Calculated effective hole mass, mean nearest-neighbour distance and minimum direct gap for 7 crystals that contain silicon (PBEsol, VASP).

```
crystal     structure  hole mass (mₑ)  mean nearest-neighbour distance (Å)  minimum direct gap (eV)
MgZnSi2Sb4        I-4           0.101                               2.6193                     0.48
Si4Ge             R3m           0.190                               2.3600                     1.22
Tl2SiF6         Fm-3m           1.109                               1.9972                     4.77
Si4PbC5            Cm           0.613                               1.9128                     1.04
Si3C5           P-43m           0.472                               1.7338                     1.26
TaAlSi2O8       I-4m2           1.892                               1.6862                     4.33
TiSi3O8          Fmm2           1.596                               1.6323                     4.33
```

The effective hole mass broadly runs against the mean nearest-neighbour distance: a larger mean nearest-neighbour distance usually comes with a smaller effective hole mass. The trend fails for Tl2SiF6 and Si3C5. Although the mean nearest-neighbour distance of Tl2SiF6 is larger (1.9972 Å, against 1.7338 Å), its effective hole mass is larger, at 1.109 mₑ against 0.472 mₑ. Of all entries, MgZnSi2Sb4 shows the largest mean nearest-neighbour distance (2.6193 Å) and TiSi3O8 the smallest (1.6323 Å).